Crystals of space group Imm2: computed Debye temperature and longitudinal speed of sound

The following Debye temperature and longitudinal speed of sound of 12 crystals of space group Imm2 were calculated with LAMMPS 22 Jul 2025 at the Stillinger-Weber level. The mean atomic mass needs no calculation of the crystal and is derived from the formula alone.

| crystal | mean atomic mass (u) | elastic Debye temperature (K) | longitudinal speed of sound (km/s) |
|---|---|---|---|
| Zn5SeS4 | 53.4 | 311.2 | 5.2 |
| Zn3SeS2 | 56.5 | 325.8 | 5.3 |
| ZnCd4Se2S3 | 76.9 | 293.9 | 4.6 |
| Zn2CdHg2S5 | 80.5 | 257.2 | 4.3 |
| ZnCd2Se3 | 87.9 | 259.8 | 4.2 |
| Zn4CdTe4Se | 96.3 | 219.1 | 3.9 |
| CdHg2S3 | 101.6 | 237.3 | 3.9 |
| Cd4HgSe5 | 104.5 | 233.3 | 3.8 |
| CdHg4S5 | 107.5 | 222.6 | 3.8 |
| ZnHg2TeS2 | 109.7 | 209.4 | 3.7 |
| Hg7SeS6 | 119.7 | 196.6 | 3.5 |
| ZnCdHgTe3 | 126.9 | 172.7 | 3.2 |

The longitudinal speed of sound tends to run against the mean atomic mass: a higher mean atomic mass usually comes with a lower longitudinal speed of sound. Compare Zn3SeS2 with Zn5SeS4: the mean atomic mass is 56.5 u against 53.4 u, while the longitudinal speed of sound is 5.3 km/s against 5.2 km/s, so the longitudinal speed of sound of Zn3SeS2 is higher despite its higher mean atomic mass. Averaged over the 7 crystals that contain mercury, the longitudinal speed of sound is 3.7 km/s, compared with 4.6 km/s for the rest.